Crystals of space group I4/mmm and their calculated density of states near the Fermi level, elastic constant C13 and Fermi velocity

Calculated density of states near the Fermi level, elastic constant C13 and Fermi velocity for 6 crystals of space group I4/mmm are given in the table. The calculations used LDA as implemented in GPAW.

| crystal | DOS within 0.2 eV of the Fermi level (states/eV per atom) | C13 (GPa) | mean Fermi velocity (×10⁵ m/s) |
|---|---|---|---|
| In | 0.43 | 48.74 | 15.5 |
| Sn | 0.53 | 56.70 | 15.4 |
| NbW2 | 0.39 | 184.89 | 8.5 |
| Ga | 0.37 | 71.18 | 16.6 |
| W2Mo | 0.51 | 207.42 | 7.4 |
| Au | 0.28 | 179.86 | 13.8 |

The highest elastic constant C13 in the table belongs to W2Mo (207.42 GPa), and the lowest to In (48.74 GPa). There is a general tendency for the Fermi velocity to be lower in crystals whose elastic constant C13 is higher, with some departures. One departure from the trend: Ga has a higher elastic constant C13 than In (71.18 GPa versus 48.74 GPa), while its Fermi velocity is higher (16.6 ×10⁵ m/s versus 15.5 ×10⁵ m/s).